Electron affinity, band gap, ionisation energy and surface energy relative to the bulk and H2 of films that contain silicon

This section reports the electron affinity, band gap, ionisation energy and surface energy relative to the bulk and H2 of 13 films that contain silicon. The values were computed at the r2SCAN level using VASP.

| crystal | crystal structure | film | electron affinity (eV) | band gap (eV) | ionisation energy (eV) | surface energy against bulk and H2 (J/m²) |
|---|---|---|---|---|---|---|
| GeSiC2(100) | P-4m2 | 7.9 Å, H-capped | 2.431 | 2.5 | 4.89 | -0.20 |
| Si5C(100) | I-4m2 | 3.6 Å, H-capped | 3.321 | 1.2 | 4.50 | -0.19 |
| SiSn(001) | Pmma | 18.3 Å, H-capped | 4.090 | 0.3 | 4.36 | 0.93 |
| SiC(10-10) | wurtzite | 8.0 Å, H-capped | 1.780 | 3.4 | 5.16 | 0.01 |
| Si4GeSn(11-20) | P3m1 | 8.1 Å, H-capped | 3.379 | 1.4 | 4.79 | 0.12 |
| Si3Ge(010) | Pmc2_1 | 6.7 Å, H-capped | 3.461 | 1.3 | 4.75 | 0.22 |
| SiGe5(010) | Imm2 | 18.2 Å, H-capped | 3.539 | 0.9 | 4.41 | 0.35 |
| Si2Ge3Sn(11-20) | P3m1 | 6.1 Å, H-capped | 3.129 | 1.7 | 4.83 | 0.21 |
| Si3GeSn2(100) | Imm2 | 6.1 Å, H-capped | 3.632 | 1.0 | 4.67 | 0.18 |
| SiGe2(100) | C2/m | 17.8 Å, H-capped | 3.422 | 1.0 | 4.44 | 0.26 |
| SiGe(0001) | P-6m2 | 12.9 Å, H-capped | 3.551 | 0.9 | 4.49 | 0.28 |
| Si5Sn(010) | Imm2 | 17.8 Å, H-capped | 3.652 | 0.7 | 4.37 | 0.15 |
| Si3Sn(100) | P2/m | 22.8 Å, H-capped | 3.936 | 0.5 | 4.41 | 0.24 |

The table shows a tendency for the surface energy relative to the bulk and H2 to decrease as the band gap increases. The tendency does not hold for SiGe2(100) and Si5Sn(010). Of the two, SiGe2(100) has the larger band gap, at 1.0 eV compared with 0.7 eV. Its surface energy relative to the bulk and H2, however, is higher: 0.26 J/m² compared with 0.15 J/m². The surface energy relative to the bulk and H2 ranges from -0.20 J/m² for GeSiC2(100) to 0.93 J/m² for SiSn(001).